For 8 films that contain iodine, the electron affinity, minimum direct gap and ionisation energy were calculated with VASP at the HSE03 level and are given in the table. Before the calculations, the structures were relaxed using PBEsol.

| crystal | crystal structure | film | electron affinity (eV) | minimum direct gap (eV) | ionisation energy (eV) |
|---|---|---|---|---|---|
| Cs2SnI6(111) | Fm-3m | 13.3 Å | 5.3 | 0.89 | 6.155 |
| CuI(110) | zinc blende | 14.7 Å | 2.8 | 2.65 | 5.435 |
| Tl3IBr2(11-20) | P-6m2 | 9.1 Å | 2.6 | 2.86 | 5.451 |
| TlI(001) | – | 8 Å, Tl at the surface | 2.6 | 3.68 | 6.247 |
| LiI(110) | – | 10 Å, Li at the surface | 1.9 | 4.31 | 6.207 |
| KI(001) | – | 8 Å, K at the surface | 1.8 | 4.50 | 6.268 |
| RbI(001) | – | 8 Å, Rb at the surface | 1.6 | 4.56 | 6.176 |
| CsI(001) | – | 8 Å, Cs at the surface | 1.3 | 4.70 | 6.015 |

CsI(001) has the largest minimum direct gap (4.70 eV) and Cs2SnI6(111) the smallest (0.89 eV). For most crystals in the table, a larger minimum direct gap corresponds to a smaller electron affinity.